**Calculated minimum direct gaps: crystals that contain silicon**

For 9 crystals that contain silicon, we calculated the minimum direct gaps with r2SCAN+rVV10, using VASP 6.6.1. The results are collected in the table. For the structure relaxation, PBEsol was used, which is not the method behind the values shown here. The column with the mean atomic mass was not calculated in the simulations but taken from the formula of each crystal.

| crystal | structure | minimum direct gap (eV) | mean atomic mass (u) |
|---|---|---|---|
| Si3N4 | P6_3/m | 5.15 | 20.04 |
| Si3N4 | P31c | 5.32 | 20.04 |
| TiSiO4 | I4_1md | 2.07 | 23.32 |
| NaSi | C2/c | 1.60 | 25.54 |
| Ge2SiN4 | P2_1/m | 3.42 | 32.77 |
| SnSiO4 | I4_1md | 3.19 | 35.13 |
| HfTi2SiO8 | Pmmm | 1.78 | 35.86 |
| Fe2Si3 | P-4c2 | 0.33 | 39.19 |
| WSiO4 | I4_1md | 0.71 | 45.99 |

In most cases, the crystals whose minimum direct gap is larger are those whose mean atomic mass is lower. Not every pair fits. Take Ge2SiN4 (minimum direct gap 3.42 eV, mean atomic mass 32.77 u) and TiSiO4 (minimum direct gap 2.07 eV, mean atomic mass 23.32 u): Ge2SiN4 has the larger minimum direct gap, yet its mean atomic mass is higher.